Crystals of three elements: maximum zone-centre phonon frequency without LO shift and volume per atom

The table below lists the maximum zone-centre phonon frequency without LO shift and volume per atom of 14 crystals of three elements, calculated with MACE-MPA-0 in MACE.

| crystal | structure | max. phonon at Γ, no LO shift (cm⁻¹) | volume per atom (Å³) |
|---|---|---|---|
| Zn3N2O8 | P2_1/c | 948.4 | 10.5 |
| Ta3NbC4 | Cmmm | 681.2 | 11.3 |
| HfNbO4 | P-4m2 | 603.0 | 11.1 |
| Mn2Fe2N | Pmma | 602.8 | 10.4 |
| VMnC2 | P-6m2 | 509.5 | 8.7 |
| Ti2Co3Ag | R-3m | 336.5 | 14.0 |
| Nb3Co7Mo3 | R3m | 267.0 | 13.1 |
| Zr3TiSe8 | I-42m | 238.5 | 24.2 |
| Co2WMo | Cmmm | 228.8 | 13.0 |
| MgPb6Se7 | R-3m | 228.6 | 28.8 |
| Pd4PtGe | P-6m2 | 212.4 | 15.6 |
| Co4NiRu5 | P4/mmm | 211.5 | 12.6 |
| Cu6PbSb | P4/mmm | 158.8 | 15.1 |
| LaAuPb | P6_3mc | 120.1 | 27.6 |

Looking at the volume per atom, VMnC2 is at the low end of the table with 8.7 Å³ and MgPb6Se7 at the high end with 28.8 Å³. A higher maximum zone-centre phonon frequency without LO shift tends to come with a smaller volume per atom in this table. It does not hold for Zr3TiSe8 and Co4NiRu5. Here the crystal with the higher maximum zone-centre phonon frequency without LO shift, Zr3TiSe8 (238.5 cm⁻¹ against 211.5 cm⁻¹), is also the one whose volume per atom is larger (24.2 Å³ against 12.6 Å³). Although the maximum zone-centre phonon frequency without LO shift is almost the same for Co2WMo and MgPb6Se7, at 228.8 cm⁻¹ and 228.6 cm⁻¹, the volume per atom differs clearly: 13.0 Å³ against 28.8 Å³.